### Results for crystals that contain oxygen: band gap on the k-point mesh and net spin moment per atom

The table lists the band gap on the k-point mesh and net spin moment per atom of 8 crystals that contain oxygen, calculated with r2SCAN in VASP 6.6.1. The crystal structures had been relaxed with PBE+U before these calculations. Gaps under 0.1 eV are given as zero. No calculation was needed for the mean atomic mass, which followed from the formula.

```
crystal,structure,gap on the k-point mesh (eV),mean atomic mass (u),net moment per atom (μB)
Mn3Zn2O8,C2/m,1.7,32.6,0.692
NbMn2NiO8,C2/c,0.0,32.5,0.583
K2V4O9,C2/m,0.0,28.4,0.267
Sr3NiBiO6,C2/c,0.0,57.0,0.094
Rb3FeSi2O7,C2/c,2.5,37.0,0.000
K2NiSe2O6,R-3m,3.0,35.5,0.000
Sr3MnPtO6,R-3c,2.1,55.4,0.000
CsZrFeO4,Imm2,2.9,49.1,0.000
```

In general, the net spin moment per atom was smaller where the band gap on the k-point mesh was larger. Mn3Zn2O8 and K2V4O9 went against this tendency. Mn3Zn2O8 had the larger band gap on the k-point mesh (1.7 eV against 0.0 eV), yet its net spin moment per atom (0.692 μB) was larger than that of K2V4O9 (0.267 μB).